# Defect formation energy and maximum shift of a host atom, calculated for hydrogen interstitials

For 12 hydrogen interstitials, defect formation energy and maximum shift of a host atom were calculated with PBEsol in the unnamed plane-wave code, and the table gives the results.

| crystal | crystal structure | defect | defect formation energy (eV) | max. shift of a host atom (Å) |
|---|---|---|---|---|
| HfSiC2 | P6_3mc | H interstitial, +0.8% biaxial strain in the (0001) plane, cell of 33 atoms | 0.7 | 0.8 |
| GaInN2 | P3m1 | H interstitial, cell of 37 atoms | 1.0 | 0.6 |
| Ga3Sb2As | Imm2 | H interstitial, cell of 31 atoms | 1.4 | 0.5 |
| ZrHf3O8 | Pmm2 | H interstitial, cell of 25 atoms | 2.7 | 0.5 |
| Si3Ge | P3m1 | H interstitial, cell of 49 atoms | 1.4 | 0.5 |
| In2HgTe4 | I-4 | H interstitial, cell of 36 atoms | 1.3 | 0.4 |
| Al2In5P5N2 | Imm2 | H interstitial, cell of 29 atoms | 1.3 | 0.3 |
| InTlTe5 | I-4 | H interstitial, cell of 29 atoms | 0.7 | 0.2 |
| Hf4InN3 | P6_3/mmc | H interstitial, cell of 49 atoms | 0.1 | 0.1 |
| VIr3 | Cu3Au type | H interstitial, cell of 33 atoms | 0.4 | 0.1 |
| Ti | hcp | H interstitial, cell of 37 atoms | -0.6 | 0.0 |
| AlGaCu2O4 | C2/m | H interstitial, +2.4% biaxial strain in the (10-10) plane, cell of 33 atoms | 0.6 | 0.0 |

As a rule, though not in every case, the crystals with a larger maximum shift of a host atom also have a higher defect formation energy. An exception is the H interstitial in HfSiC2. Its maximum shift of a host atom, 0.8 Å, is larger than that of the H interstitial in Ga3Sb2As, 0.5 Å, but its defect formation energy, 0.7 eV, is lower than the 1.4 eV of the H interstitial in Ga3Sb2As.

Energies are given for neutral defects, with the pure elements as the source and sink of atoms.